The table lists surface energy and density of states near the Fermi level for 8 films that contain titanium. All values were calculated with PBEsol in VASP 6.6.1.

```
crystal         crystal structure    film  surface energy (J/m²)  DOS within 0.2 eV of the Fermi level (states/eV per atom)
TiRuO4(001)                P2_1/c   9.7 Å                    1.3                                                      0.389
Ti2N(100)                I4_1/amd   8.2 Å                    2.1                                                      0.639
TiMo2(010)                 P2_1/m   6.6 Å                    2.8                                                      1.089
TiVSi2Ge2(100)                 C2   6.3 Å                    1.8                                                      0.697
TiW(001)                   P2_1/m   5.1 Å                    2.6                                                      1.948
TiCuO2(11-20)                R-3m   4.4 Å                    1.2                                                      0.351
ZrTiSi2(010)               Pmc2_1  15.4 Å                    2.5                                                      0.630
Hf3TiN2(010)                 Amm2  15.0 Å                    2.6                                                      0.697
```

The highest density of states near the Fermi level in the table belongs to TiW(001). The lowest belongs to TiCuO2(11-20). Density of states near the Fermi level and surface energy tend to go together. Where the density of states near the Fermi level is higher, the surface energy is usually higher too. The tendency does not hold for TiVSi2Ge2(100) and ZrTiSi2(010). The density of states near the Fermi level is 0.697 states/eV per atom for TiVSi2Ge2(100) and 0.630 states/eV per atom for ZrTiSi2(010). The surface energy is 1.8 J/m² for TiVSi2Ge2(100) and 2.5 J/m² for ZrTiSi2(010), so lower for TiVSi2Ge2(100).